Here we list 9 crystals of space group Cm together with their band gaps. The values are results of LDA calculations that we run in GPAW. We relax the crystal structures with PBE before these calculations. The column for mean atomic mass comes from the formula alone.

| crystal | mean atomic mass (u) | band gap (eV) |
|---|---|---|
| GeSnSb2Te5 | 119.21 | 0.000 |
| Mg2CdO3 | 34.84 | 1.218 |
| Ge4SN4O | 39.46 | 2.179 |
| TiTa2Nb2C5 | 65.56 | 0.000 |
| Si5GePb2 | 78.43 | 0.000 |
| Ge2SnS3 | 60.02 | 0.829 |
| Ga5InSb3As3 | 87.79 | 0.000 |
| Ga4B3P7 | 37.72 | 0.562 |
| AlGaIn2N4 | 47.80 | 0.765 |

In most cases, a larger band gap goes together with a lower mean atomic mass. One departure is seen for Ge2SnS3, whose band gap of 0.829 eV is larger than the 0.562 eV of Ga4B3P7, while its mean atomic mass of 60.02 u is higher than the 37.72 u of Ga4B3P7.

In most cases, the band gaps from LDA come out smaller than measured.